Computed values for crystals of space group P-31m that contain tellurium: lattice parameter a and elastic constant C12

For 6 crystals of space group P-31m that contain tellurium, we collect here the lattice parameter a and elastic constant C12 as calculated with rVV10 using the unnamed plane-wave code.

```
crystal  a (Å)  C12 (GPa)
AlSnTe3   7.26         28
GaGeTe3   7.11         28
AlGeTe3   7.06         27
InGeTe3   7.30         23
GeBiTe3   7.51         19
ScSiTe3   7.10         19
```

- When a single element is replaced by the next heavier member of its group, the elastic constant C12 does not change in one direction (AlGeTe3 27 GPa, GaGeTe3 28 GPa, InGeTe3 23 GPa).
- No obvious connection between the lattice parameter a and the elastic constant C12 emerges from these values.
- With a lattice parameter a of 7.11 Å for GaGeTe3 and 7.10 Å for ScSiTe3, the two are almost alike in this respect, but their elastic constant C12 is quite different: 28 GPa against 19 GPa.